Calculations with the unnamed plane-wave code at the r2SCAN level furnish the c-axis lattice thermal conductivity at 300 K and maximum zone-centre phonon frequency without LO shift of the 8 crystals of four elements collected in the following table.

<table>
<tr><th>crystal</th><th>c-axis lattice thermal conductivity at 300 K (W/(m K))</th><th>max. phonon at Γ, no LO shift (cm⁻¹)</th></tr>
<tr><td>GaIn2SbAs2 (P3m1)</td><td>9</td><td>218</td></tr>
<tr><td>ZnCu2GeSe4 (I-4)</td><td>7</td><td>256</td></tr>
<tr><td>Cd6Te3Se2S (P3m1)</td><td>3</td><td>273</td></tr>
<tr><td>AlGa2In2Sb5 (I-4m2)</td><td>10</td><td>320</td></tr>
<tr><td>Al3GaIn2Sb6 (P3m1)</td><td>7</td><td>324</td></tr>
<tr><td>Ga7Sb2As4P (R3m)</td><td>15</td><td>354</td></tr>
<tr><td>Al2Ga4As3P3 (P3m1)</td><td>27</td><td>444</td></tr>
<tr><td>AlGa2In2N5 (I-4m2)</td><td>46</td><td>721</td></tr>
</table>

Of the crystals in the table, AlGa2In2N5 has the highest maximum zone-centre phonon frequency without LO shift, at 721 cm⁻¹, and GaIn2SbAs2 the lowest, at 218 cm⁻¹. The c-axis lattice thermal conductivity at 300 K and the maximum zone-centre phonon frequency without LO shift broadly rise together: where the one is higher, the other is usually higher as well. Compare GaIn2SbAs2 with Cd6Te3Se2S: the c-axis lattice thermal conductivity at 300 K is higher for GaIn2SbAs2 (9 W/(m K), against 3 W/(m K)), whereas the maximum zone-centre phonon frequency without LO shift is lower (218 cm⁻¹, against 273 cm⁻¹).